# Electron–phonon coupling constant, longitudinal speed of sound and phonon-limited resistivity at 300 K across a set of crystals of four elements

The table gives calculated values of the electron–phonon coupling constant, longitudinal speed of sound and phonon-limited resistivity at 300 K for 18 crystals of four elements. The calculations were done in the unnamed plane-wave code with PBEsol.

```
crystal	structure	electron–phonon coupling λ	longitudinal speed of sound (km/s)	resistivity from phonons at 300 K (μΩ cm)
TiNiWMo	F-43m	1.0	5.44	48.3
SrZnCuGe2	I-4m2	0.3	4.57	16.5
ZrHfTiN3	P3m1	0.7	7.42	17.1
TiPtSiGe	Pmn2_1	0.3	5.15	51.2
Al3NiAgIr	P4mm	0.3	5.30	10.1
ZrHfAlN3	I4mm	0.5	7.68	17.8
TiTaCN	P3m1	0.4	7.10	22.6
ZrTiWSi6	P2	0.2	7.45	17.6
ZrHfSiGe	P4/mmm	0.2	4.85	35.5
ZrAl2W3C2	P3m1	0.4	5.77	26.3
ZrTaVSi6	P2	0.2	7.43	18.1
TiNbCN	I4_1md	0.6	9.20	19.5
NiPtSiGe	Pmn2_1	0.3	5.04	18.5
TaWMo2P4	Pmm2	0.3	6.58	18.9
TaWSi2Ge2	P4/mmm	0.2	6.11	17.0
ZrTaNb2N4	P-6m2	0.2	7.71	24.1
WMoSiGe	Pmm2	0.2	5.84	17.5
TaNbMoP3	P3m1	0.3	6.81	24.4
```

- Looking at the longitudinal speed of sound, the two ends of the range are TiNbCN with 9.20 km/s and SrZnCuGe2 with 4.57 km/s.
- For this set of crystals, the longitudinal speed of sound does not follow the electron–phonon coupling constant in any obvious way.
- Taking only the 5 crystals that contain nitrogen, the mean longitudinal speed of sound comes out as 7.82 km/s, compared with 5.87 km/s for the remaining ones.